# Point defects in crystals that contain oxygen: change in volume per atom, maximum atomic spin moment and maximum gap near the Fermi level

We calculated the change in volume per atom, maximum atomic spin moment and maximum gap near the Fermi level of 20 point defects in crystals that contain oxygen. The method was PBEsol, and the program was the unnamed code.

```
crystal	crystal structure	defect	change in volume (%)	max. spin moment of an atom (μB)	max. gap near the Fermi level (eV)
YNbO4	P2/c	6.25% N	0.78	0.455	2.17
Y2TaNbO8	P1	N-doped, cell of 24 atoms	1.10	0.467	2.00
Si2CO6	C2	N-doped, cell of 54 atoms	1.26	0.221	1.98
MgSnO3	R-3	25% Al	-3.72	0.154	3.01
In2Ge2O7	Fd-3m	Ga-doped, cell of 44 atoms	0.62	0.067	1.25
La5YO9	Cm	N-doped, cell of 30 atoms	0.37	0.606	2.74
K3NbO8	I-42m	16.7% Ca	-3.05	0.235	2.71
YTaO4	C2/c	Ba-doped, cell of 24 atoms	5.88	0.187	3.91
Y2Si2O7	P2_1/m	Bi-doped, cell of 44 atoms	1.73	0.222	3.54
SiO2	I-42d	25% Li	27.91	0.581	4.24
Na3InP2O8	C2/m	Ge-doped, cell of 56 atoms	1.61	0.431	3.20
ZrO2	I4_1/amd	N-doped, cell of 30 atoms	0.57	0.581	2.47
HfGeO4	F-43m	Ga-doped, cell of 24 atoms	-9.71	0.179	4.18
TaSbO5	Pm	N-doped, cell of 28 atoms	0.31	0.673	1.09
GaCuW2O8	P2	6.25% N	0.08	0.383	0.97
CaV2O6	C2/m	Ti-doped, cell of 27 atoms	1.32	0.380	2.63
CdHClO	P6_3mc	P-doped, cell of 32 atoms	5.85	0.064	1.45
In2O3	R-3c	6.25% Li	-0.59	0.183	1.30
Ta3VO10	Pm	2.5% F	0.31	0.315	1.29
NaMgBO3	C2/c	Pb-doped, cell of 36 atoms	6.06	0.152	2.19
```

The maximum atomic spin moment of N-doped TaSbO5 is the largest in this set, at 0.673 μB. At the other end, P-doped CdHClO has a maximum atomic spin moment of 0.064 μB. Within this set, the maximum gap near the Fermi level does not follow the maximum atomic spin moment in any evident way.